The table below gives the maximum shift of a host atom and defect formation energy of 10 point defects in crystals that contain zirconium, all calculated with PET-OMat-S in UPET.

| crystal | crystal structure | defect | max. shift of a host atom (Å) | defect formation energy (eV) |
|---|---|---|---|---|
| ZrHfSi2O8 | I-4m2 | Li interstitial, cell of 37 atoms | 0.147 | -0.642 |
| Zr2Ni | I4/mcm | H interstitial, cell of 25 atoms | 0.050 | -0.466 |
| ZrHf | WC type | Hf-on-Zr antisite, cell of 36 atoms | 0.011 | -0.021 |
| ZrRu | CsCl type | H interstitial, cell of 33 atoms | 0.129 | 0.034 |
| Zr2NiPtSn2 | R3m | Ni interstitial, cell of 25 atoms | 0.069 | 0.522 |
| Zr2SeC | R-3m | N interstitial, cell of 29 atoms | 0.605 | 0.758 |
| Zr6Al2Fe | P-62m | Fe-on-Zr antisite (13-fold site), cell of 27 atoms | 0.139 | 1.376 |
| Zr2AlC | P6_3/mmc | Al-on-Zr antisite, cell of 32 atoms | 0.180 | 2.000 |
| YZr2Hf | P3m1 | Zr vacancy (site 2 of 6), cell of 47 atoms | 0.152 | 2.292 |
| Zr2V2SiGe | P4mm | V interstitial, cell of 25 atoms | 0.971 | 4.366 |

The maximum shift of a host atom ranges from 0.011 Å for the Hf-on-Zr antisite in ZrHf to 0.971 Å for the V interstitial in Zr2V2SiGe. Crystals with a larger maximum shift of a host atom tend to have a higher defect formation energy as well, although the relation is not strict. Compared with the Ni interstitial in Zr2NiPtSn2, the Li interstitial in ZrHfSi2O8 has the larger maximum shift of a host atom (0.147 Å against 0.069 Å) and yet the lower defect formation energy (-0.642 eV against 0.522 eV).

All defects are taken as neutral, with energies referred to exchange of atoms with the pure elements.